## Results for crystals that contain oxygen: volume per atom, density and band gap

For 15 crystals that contain oxygen I computed the volume per atom, density and band gap with PBE+U in GPAW. The table gives the results. The mean atomic mass is not a calculated result but follows from the formula.

\begin{tabular}{lrrrr}
\hline
crystal & volume per atom (Å³) & mean atomic mass (u) & density (g/cm³) & band gap (eV) \\
\hline
NiO (rock salt) & 9.6 & 37.35 & 6.468 & 2.23 \\
MgO (rock salt) & 9.6 & 20.15 & 3.479 & 4.49 \\
CoO (rock salt) & 9.7 & 37.47 & 6.387 & 0.00 \\
FeO (rock salt) & 10.2 & 35.92 & 5.873 & 0.00 \\
Zn3O4 (Fd-3m) & 11.1 & 37.16 & 5.583 & 0.00 \\
AlAgO2 (R-3m) & 11.4 & 41.71 & 6.051 & 1.40 \\
GaCuO2 (P6\_3/mmc) & 11.6 & 41.32 & 5.911 & 0.90 \\
AlInCu2O4 (P2/m) & 12.3 & 41.61 & 5.636 & 1.19 \\
ZnO (zinc blende) & 12.3 & 40.69 & 5.484 & 0.63 \\
CdO (rock salt) & 13.5 & 64.20 & 7.901 & 0.00 \\
ScInCu2O4 (P-3m1) & 13.6 & 43.86 & 5.337 & 0.93 \\
TaNbO5 (Pm) & 14.1 & 50.55 & 5.965 & 1.82 \\
SrHfO3 (cubic perovskite) & 14.4 & 62.82 & 7.265 & 3.73 \\
Ti2GeO (Cmmm) & 14.7 & 46.09 & 5.212 & 0.00 \\
GaCuTeO (P3m1) & 19.1 & 69.22 & 6.013 & 0.00 \\
\hline
\end{tabular}

As a tendency, I see a larger volume per atom in the crystals whose mean atomic mass is higher. Compared with Ti2GeO, CdO has a higher mean atomic mass (64.20 u against 46.09 u) and still a volume per atom that is smaller (13.5 Å³ against 14.7 Å³).

AlAgO2 and ZnO are a further exception: AlAgO2 has the higher mean atomic mass (41.71 u against 40.69 u), yet its volume per atom is smaller than that of ZnO (11.4 Å³ against 12.3 Å³). Averaged over the 4 crystals that contain copper, the volume per atom is 14.2 Å³, against 11.9 Å³ for the rest. Whether every crystal here can be made is not something these calculations show. Some of them exist only on paper.